### Bulk modulus, shear modulus, Debye temperature and Poisson's ratio of crystals of four elements

The table below lists the bulk modulus, shear modulus, Debye temperature and Poisson's ratio of 13 crystals of four elements, all calculated with PET-MAD-S 1.6 in UPET 0.3.1.

```json
[
  {"crystal": "Zr3HfIn4N8 (I4mm)", "bulk modulus (GPa)": 196, "shear modulus (GPa)": 121.3, "elastic Debye temperature (K)": 537.2, "Poisson's ratio": 0.2438},
  {"crystal": "ScAl4GaN6 (Cm)", "bulk modulus (GPa)": 187, "shear modulus (GPa)": 99.1, "elastic Debye temperature (K)": 761.4, "Poisson's ratio": 0.2724},
  {"crystal": "Ti4InGeC2 (P-6m2)", "bulk modulus (GPa)": 129, "shear modulus (GPa)": 94.1, "elastic Debye temperature (K)": 542.7, "Poisson's ratio": 0.2069},
  {"crystal": "HfTiPC (P3m1)", "bulk modulus (GPa)": 167, "shear modulus (GPa)": 86.1, "elastic Debye temperature (K)": 451.2, "Poisson's ratio": 0.2796},
  {"crystal": "NbWCO (Pmma)", "bulk modulus (GPa)": 241, "shear modulus (GPa)": 84.9, "elastic Debye temperature (K)": 409.4, "Poisson's ratio": 0.3424},
  {"crystal": "AlCuAgIr (P3m1)", "bulk modulus (GPa)": 147, "shear modulus (GPa)": 68.0, "elastic Debye temperature (K)": 336.1, "Poisson's ratio": 0.3001},
  {"crystal": "Y2GaBP4 (Pm)", "bulk modulus (GPa)": 85, "shear modulus (GPa)": 51.7, "elastic Debye temperature (K)": 440.1, "Poisson's ratio": 0.2467},
  {"crystal": "Al4In2As5P (Pm)", "bulk modulus (GPa)": 65, "shear modulus (GPa)": 34.8, "elastic Debye temperature (K)": 328.0, "Poisson's ratio": 0.2730},
  {"crystal": "ZnSnSbAs (P-4)", "bulk modulus (GPa)": 51, "shear modulus (GPa)": 27.8, "elastic Debye temperature (K)": 242.6, "Poisson's ratio": 0.2685},
  {"crystal": "In4BiSbP2 (Pm)", "bulk modulus (GPa)": 51, "shear modulus (GPa)": 23.3, "elastic Debye temperature (K)": 213.7, "Poisson's ratio": 0.3005},
  {"crystal": "ZnCd3SeS3 (Pm)", "bulk modulus (GPa)": 61, "shear modulus (GPa)": 18.0, "elastic Debye temperature (K)": 221.6, "Poisson's ratio": 0.3650},
  {"crystal": "Na2Mg2SbAs (Pccm)", "bulk modulus (GPa)": 30, "shear modulus (GPa)": 17.6, "elastic Debye temperature (K)": 263.9, "Poisson's ratio": 0.2556},
  {"crystal": "Li4Ag2BiSb (P4/nmm)", "bulk modulus (GPa)": 37, "shear modulus (GPa)": 15.8, "elastic Debye temperature (K)": 197.0, "Poisson's ratio": 0.3122}
]
```

The shear modulus and the Debye temperature go roughly hand in hand: a higher shear modulus usually comes with a higher Debye temperature. An exception is found in In4BiSbP2 and Na2Mg2SbAs, where the crystal with the higher shear modulus, In4BiSbP2 (23.3 GPa against 17.6 GPa), has the lower Debye temperature, 213.7 K against 263.9 K.

A calculation of this kind does not establish that a crystal can be made, and some of the crystals considered here exist only on paper.